The rows hold 11 crystals of two elements. Their density, volume per atom and formation energy are calculated values, obtained with SevenNet-l3i5 in SevenNet. The mean atomic masses need no calculation. The formulas fix them.

| crystal | structure | density (g/cm³) | volume per atom (Å³) | formation energy (eV/atom) | mean atomic mass (u) |
|---|---|---|---|---|---|
| ZnTe | P6_422 | 6.01 | 26.6 | -0.33 | 96.49 |
| CdPd | P4/mmm | 10.31 | 17.6 | -0.41 | 109.41 |
| TaSi2 | P6_222 | 8.94 | 14.7 | -0.48 | 79.04 |
| Ni3N | P6_322 | 8.04 | 9.8 | 0.00 | 47.52 |
| Sc2O3 | P-3m1 | 4.05 | 11.3 | -3.43 | 27.58 |
| GdNi5 | P6/mmm | 9.15 | 13.6 | -0.34 | 75.12 |
| Zr2Si | I4/mcm | 5.97 | 19.5 | -0.77 | 70.18 |
| Fe7Co | Fm-3m | 8.05 | 11.6 | -0.04 | 56.23 |
| Ag2O3 | Fdd2 | 6.57 | 13.3 | 0.07 | 52.75 |
| PtW2 | fluorite | 16.69 | 18.7 | 0.66 | 187.59 |
| LaPd5 | P6/mmm | 9.81 | 18.9 | -0.57 | 111.83 |

Crystals with a higher density tend to have a higher mean atomic mass. Ni3N and Zr2Si go against this. Ni3N has the higher density (8.04 g/cm³ against 5.97 g/cm³) but the lower mean atomic mass (47.52 u against 70.18 u).

Why is Zr2Si the less dense one? Its atoms occupy more volume, 19.5 Å³ against 9.8 Å³ for Ni3N. That outweighs their greater mass, since density is mass over volume. Compare also Fe7Co and ZnTe. Fe7Co has the higher density: 8.05 g/cm³, while ZnTe has 6.01 g/cm³. Its mean atomic mass is nevertheless lower: 56.23 u, while ZnTe has 96.49 u. ZnTe is less dense than Fe7Co, although its atoms are heavier. They take up more room: 26.6 Å³ per atom, against 11.6 Å³. Density is mean atomic mass over volume per atom, so this explains it fully. The density of PtW2 is the highest here, at 16.69 g/cm³. That of Sc2O3 is the lowest, at 4.05 g/cm³.